**Films with (11-20) faces: ionisation energy and band gap**

This section collects ionisation energy and band gap for 10 films with (11-20) faces. The values are results of HSE06@PBE calculations carried out with GPAW 26.7.0. These calculations start from structures that had previously been relaxed with PBEsol.

```
crystal          crystal structure    film  ionisation energy (eV)  band gap (eV)
Mg2AsI(11-20)                  R3m   4.4 Å                   5.709            2.6
AlGa2N3(11-20)                P3m1   6.3 Å                   6.695            3.2
GaSb(11-20)               wurtzite  10.8 Å                   4.949            1.3
GeS(11-20)                     R3m  11.3 Å                   5.069            1.2
LiNbO3(11-20)                  R-3  10.4 Å                   8.275            5.7
AlBiO3(11-20)                  R3c  10.7 Å                   6.761            3.3
In2AsP(11-20)                 P3m1   8.4 Å                   5.582            1.9
ZnCdHgS3(11-20)               P3m1   8.0 Å                   6.578            2.4
Cd2SeS(11-20)                 P3m1   6.3 Å                   6.532            2.7
AlInAsP(11-20)                P3m1   8.1 Å                   5.683            2.1
```

There is a general tendency for the band gap to be larger in crystals whose ionisation energy is higher. An exception is found in GeS(11-20) and GaSb(11-20). The ionisation energy is 5.069 eV for GeS(11-20) and 4.949 eV for GaSb(11-20), so GeS(11-20) has the higher ionisation energy, while its band gap, 1.2 eV, is smaller than that of GaSb(11-20), 1.3 eV. At the upper end of the ionisation energy column stands LiNbO3(11-20) with 8.275 eV. At the lower end stands GaSb(11-20) with 4.949 eV.